# Computed bulk modulus, formation energy and density for crystals of space group I-4m2

This table lists the bulk modulus, formation energy and density of 10 crystals of space group I-4m2, calculated with LDA in VASP 6.6.1. The mean atomic mass isn't a calculated result. It follows directly from the formula.

```
crystal     bulk modulus (GPa)  mean atomic mass (u)  formation energy (eV/atom)  density (g/cm³)
GaIn2P3                   76.2                    65                       -0.26             4.72
GaIn2Sb3                  49.0                   111                       -0.09             5.81
Hf2SiSnO8                226.6                    53                       -3.16             7.55
ScTaSi2O8                247.0                    34                       -3.38             5.58
In3Sb2As                  50.2                   110                       -0.11             5.81
SiGe9                     75.1                    68                        0.01             5.16
Al5SbAs2P2                75.7                    47                       -0.42             3.44
GaB2PN2                  225.4                    25                       -0.53             4.45
Ga3As2P                   79.7                    65                       -0.34             5.08
Hg3SeS2                   63.6                   124                       -0.22             7.96
```

The formation energy and the bulk modulus mostly move in opposite directions, so a higher formation energy usually means a lower bulk modulus. Not every pair fits. The formation energy of SiGe9 is higher than that of In3Sb2As (0.01 eV/atom against -0.11 eV/atom), and still the bulk modulus of SiGe9 is higher (75.1 GPa against 50.2 GPa). Among these, SiGe9 has the highest formation energy (0.01 eV/atom) and ScTaSi2O8 has the lowest formation energy (-3.38 eV/atom). On average, the formation energy is -2.18 eV/atom for the 3 crystals that contain silicon and -0.28 eV/atom for the rest. Volumes from LDA tend to be a little smaller than measured ones, which makes the densities slightly too high.